For 9 crystals of two elements, the table gives the density of states near the Fermi level, volume per atom, maximum zone-centre phonon frequency without LO shift and minimum optical phonon frequency that VASP 6.6.1 yields at the r2SCAN level.

```
crystal	structure	DOS within 0.2 eV of the Fermi level (states/eV per atom)	volume per atom (Å³)	max. phonon at Γ, no LO shift (cm⁻¹)	min. optical phonon at Γ (cm⁻¹)
Th3Al2	P4/mbm	1.1	27.564	313	46.7
MgSn	R-3m	0.3	23.893	260	135.6
In2Au	antifluorite	0.3	23.659	120	116.2
MgSi	Cmcm	0.3	18.499	416	95.0
Au3Si	Fm-3m	0.2	17.271	113	-89.0
Ge3C	P3m1	0.1	17.224	621	74.4
WP	I4_1md	0.5	14.493	454	114.7
PdF2	rutile	0.8	13.476	423	-174.7
Mn2B	I4/mcm	0.8	8.556	638	227.8
```

Crystals with a higher maximum zone-centre phonon frequency without LO shift mostly have a smaller volume per atom. One exception involves Th3Al2 and Au3Si. The maximum zone-centre phonon frequency without LO shift of Th3Al2 is higher (313 cm⁻¹ against 113 cm⁻¹), but its volume per atom is larger (27.564 Å³ against 17.271 Å³). Th3Al2 shows the largest volume per atom in the table (27.564 Å³), while Mn2B shows the smallest (8.556 Å³). The phonon table uses negative numbers for imaginary frequencies. Each of these signals that the structure, as given, is not stable in this form.